# Crystals of two elements: density and volume per atom

In this experiment 7 crystals of two elements were calculated with optPBE-vdW in VASP, and their density and volume per atom are set out below. Unlike the other quantities, the mean atomic mass requires no calculation beyond the formula.

```
crystal    structure  mean atomic mass (u)  density (g/cm³)  volume per atom (Å³)
InPd       CsCl type                   111             10.0                 18.29
FeI2       CdI2 type                   103              5.3                 32.35
NbRh          P4/mmm                    98             10.2                 15.94
GaAs        wurtzite                    72              5.0                 24.08
TaF3       ReO3 type                    59              5.6                 17.68
GaF      zinc blende                    44              3.2                 22.98
ScS        rock salt                    39              3.6                 17.99
```

On the whole, the mean atomic mass is higher where the density is higher. The tendency fails for NbRh relative to InPd: the density is higher for NbRh (10.2 g/cm³, as against 10.0 g/cm³), whereas the mean atomic mass is lower (98 u, as against 111 u). For each crystal the density follows from the mean atomic mass divided by the volume per atom, the former in u and the latter in Å³. The factor 1.6605 converts this to g/cm³.